# Lattice parameters a for a set of crystals with the cubic Laves structure

We calculated lattice parameters a for 11 crystals with the cubic Laves structure. The method was r2SCAN, and the program was GPAW 26.7.0. Unlike the other columns, the mean atomic mass follows from the formula and was not calculated.

```
crystal,mean atomic mass (u),a (Å)
NbCo2,70,6.68
HfCo2,99,6.81
HfV2,93,7.32
CaRh2,82,7.53
SrRh2,98,7.72
SrPt2,159,7.84
BaRh2,114,7.92
BaPd2,117,8.05
KSn2,92,9.06
KPb2,151,9.47
CsBi2,184,9.79
```

- The lattice parameter a ranges from 6.68 Å for NbCo2 to 9.79 Å for CsBi2.
- Crystals with a higher mean atomic mass mostly have a larger lattice parameter a as well.
- The tendency does not hold for HfCo2 and KSn2. HfCo2 has a higher mean atomic mass (99 u vs. 92 u). Its lattice parameter a is nonetheless smaller (6.81 Å vs. 9.06 Å).
- A similar mean atomic mass does not mean a similar lattice parameter a. HfV2 and KSn2 have 93 u and 92 u, but 7.32 Å and 9.06 Å.